Crystals of space group I4/mmm that contain oxygen compared by formation energy and minimum direct gap

We calculated the formation energy and minimum direct gap of 12 crystals of space group I4/mmm that contain oxygen with PBE in Quantum ESPRESSO, and the table summarizes the results.

| crystal | formation energy (eV/atom) | minimum direct gap (eV) |
|---|---|---|
| Sr3Zr2O7 | -3.1756 | 3.429 |
| K2La2Hf3O10 | -3.1569 | 3.556 |
| Ba2Hf2SO5 | -3.0191 | 2.303 |
| Ti3Bi4O12 | -2.0446 | 2.169 |
| Sr3Hf2O7 | -3.2442 | 3.933 |
| Nb2PbAs2O9 | -1.7324 | 1.390 |
| Ca3Zr2O7 | -3.1002 | 3.444 |
| Mg5Zn2O7 | -2.2882 | 3.220 |
| Li2MgNb2O7 | -2.4203 | 2.122 |
| Nb2O5 | -2.5698 | 1.062 |
| Zr3Ti2O10 | -3.0845 | 1.459 |
| Zr3Hf2O10 | -3.4042 | 3.520 |

Crystals with a larger minimum direct gap mostly have a lower formation energy, though this is a tendency and not a strict rule. Mg5Zn2O7 and Zr3Ti2O10 go against this trend. Mg5Zn2O7 has the larger minimum direct gap of the two (3.220 eV against 1.459 eV), yet its formation energy (-2.2882 eV/atom) is higher than that of Zr3Ti2O10 (-3.0845 eV/atom). Averaged over the 3 crystals that contain niobium, the formation energy is -2.2408 eV/atom. For the remaining crystals the mean is -2.9464 eV/atom.